**Computed density of states near the Fermi level and net spin moment per atom for a set of crystals that contain niobium**

In what follows, 10 crystals that contain niobium are compared by their density of states near the Fermi level and net spin moment per atom, all calculated with PBE in VASP 6.6.1.

| crystal | structure | DOS within 0.2 eV of the Fermi level (states/eV per atom) | net moment per atom (μB) |
|---|---|---|---|
| HfNbCr2N2 | P4mm | 0.402 | 0.03 |
| CaNbFePbO6 | F-43m | 0.138 | 0.49 |
| Ti2Nb3C2N3 | Amm2 | 0.599 | 0.03 |
| NbFeSn2O6 | P4/mmm | 0.309 | 0.37 |
| Nb2VN3 | Immm | 0.590 | 0.20 |
| TiNbO4 | R-3m | 0.657 | 0.17 |
| ZrNbMn | Imma | 0.879 | 0.09 |
| Sr2NbFeO6 | P4/mmm | 0.275 | 0.38 |
| TiNbO4 | I-4m2 | 0.586 | 0.11 |
| NbVO4 | Cmmm | 0.561 | 0.32 |

Broadly, the density of states near the Fermi level and the net spin moment per atom move in opposite directions, with some exceptions. An exception appears with TiNbO4 (R-3m) and HfNbCr2N2. Although TiNbO4 (R-3m) has the higher density of states near the Fermi level (0.657 states/eV per atom against 0.402 states/eV per atom), its net spin moment per atom of 0.17 μB is larger than the 0.03 μB of HfNbCr2N2. For the 3 crystals that contain iron, the density of states near the Fermi level averages 0.241 states/eV per atom, whereas the other crystals average 0.611 states/eV per atom. The density of states near the Fermi level ranges from 0.138 states/eV per atom for CaNbFePbO6 to 0.879 states/eV per atom for ZrNbMn.